The table below lists band gap and elastic constant C11 for 7 crystals with the half-Heusler structure that contain tin. All values were calculated with PBE in SIESTA.

| crystal | band gap (eV) | C11 (GPa) |
|---|---|---|
| LiMgSn | 0.00 | 44.5 |
| HfAgSn | 0.00 | 66.4 |
| ZrNiSn | 0.54 | 237.9 |
| MgCuSn | 0.00 | 117.3 |
| MgAuSn | 0.00 | 99.9 |
| ZrPdSn | 0.45 | 179.1 |
| ZrPtSn | 0.97 | 206.2 |

ZrNiSn comes out with the highest elastic constant C11, 237.9 GPa. At the other end is LiMgSn, with 44.5 GPa. Crystals with a larger band gap mostly have a higher elastic constant C11 as well. It is a tendency, not a strict rule. ZrPtSn is one case that doesn't fit. Its band gap of 0.97 eV is larger than the 0.54 eV of ZrNiSn. Its elastic constant C11 of 206.2 GPa is lower than the 237.9 GPa of ZrNiSn. For the 3 crystals that contain zirconium, I get a mean elastic constant C11 of 207.7 GPa. The remaining ones give 82.0 GPa. The series ZrNiSn 237.9 GPa, ZrPdSn 179.1 GPa, ZrPtSn 206.2 GPa changes only one element, down the periodic table. The elastic constant C11 is not monotonic here. Measured band gaps are usually larger than those calculated with PBE.